## Calculated ionisation energy, electron affinity and surface energy for films with (11-20) faces that contain antimony

This entry records ionisation energy, electron affinity and surface energy of 13 films with (11-20) faces that contain antimony. The values were calculated with LDA, using VASP 6.6.1.

```
crystal,crystal structure,film,ionisation energy (eV),electron affinity (eV),surface energy (J/m²)
AlInSbN(11-20),R3m,3.8 Å,5.4,3.899,0.381
Al5SbAs3P(11-20),R3m,8.1 Å,5.4,4.506,0.801
InSb(11-20),wurtzite,6.8 Å,5.1,4.527,0.488
Ga3SbAsP(11-20),P3m1,8.0 Å,5.0,4.298,0.682
Ga2SbP(11-20),R3m,8.1 Å,5.0,4.263,0.640
GaSb(11-20),wurtzite,8.5 Å,5.0,4.106,0.580
InAlSb2(11-20),R3m,8.9 Å,4.9,4.229,0.580
GaInSbAs(11-20),R3m,8.5 Å,4.9,4.193,0.459
SbAs(11-20),R3m,6.1 Å,4.9,4.688,0.632
AlGa2Sb3(11-20),P3m1,8.6 Å,4.8,4.277,0.658
BiSb(11-20),R3m,8.8 Å,4.5,4.428,0.437
Li3Sb(11-20),P6_3/mmc,11.4 Å,4.4,3.753,0.670
CaZn2Sb2(11-20),P-3m1,6.6 Å,4.2,3.902,0.664
```

At the top of the range in surface energy stood Al5SbAs3P(11-20) with 0.801 J/m², and at the bottom AlInSbN(11-20) with 0.381 J/m². Across these crystals, the ionisation energy showed no clear dependence on the surface energy. A mean surface energy of 0.477 J/m² was found for the 4 crystals that contain indium, and of 0.640 J/m² for the others.